For 9 crystals that contain hafnium, the formation energy, band gap, density and volume per atom were calculated with rMS-RPBEl using VASP, and the results are collected in the table.

| crystal | structure | formation energy (eV/atom) | band gap (eV) | density (g/cm³) | volume per atom (Å³) |
|---|---|---|---|---|---|
| Zr2HfTiO8 | C222 | -3.23 | 3.3 | 5.402 | 13.750 |
| HfGeO4 | Cmmm | -2.36 | 1.9 | 7.820 | 11.152 |
| Zr2HfTiS2O6 | C2 | -2.54 | 1.5 | 4.612 | 17.071 |
| HfS2 | Pca2_1 | -1.34 | 1.4 | 6.763 | 19.855 |
| Zr2HfTiS6O2 | C2 | -1.61 | 1.0 | 3.817 | 22.956 |
| Zr2HfTiS8 | C222 | -1.31 | 0.5 | 3.857 | 23.872 |
| Mg2HfGeSe6 | R3 | -0.81 | 0.2 | 5.344 | 24.037 |
| Sc2HfN3 | P-3m1 | -1.81 | 0.0 | 7.407 | 11.598 |
| Ba2HfTaO6 | Fm-3m | -2.96 | 0.0 | 8.475 | 14.306 |

Of the crystals in the table, Mg2HfGeSe6 had the largest volume per atom, at 24.037 Å³, and HfGeO4 the smallest volume per atom, at 11.152 Å³. Across the table, the formation energy was generally higher for crystals whose volume per atom was larger.

The tendency did not hold for Zr2HfTiO8 and HfGeO4. Although the volume per atom of Zr2HfTiO8 was larger (13.750 Å³, compared with 11.152 Å³), its formation energy came out lower (-3.23 eV/atom, compared with -2.36 eV/atom). A further deviation appeared when Zr2HfTiS2O6 was compared with Sc2HfN3. The formation energy of Zr2HfTiS2O6 came out lower (-2.54 eV/atom against -1.81 eV/atom), although Zr2HfTiS2O6 had the larger volume per atom (17.071 Å³ against 11.598 Å³). Splitting the table gave a mean volume per atom of 20.939 Å³ for the 4 crystals that contain sulfur and of 14.969 Å³ for the rest.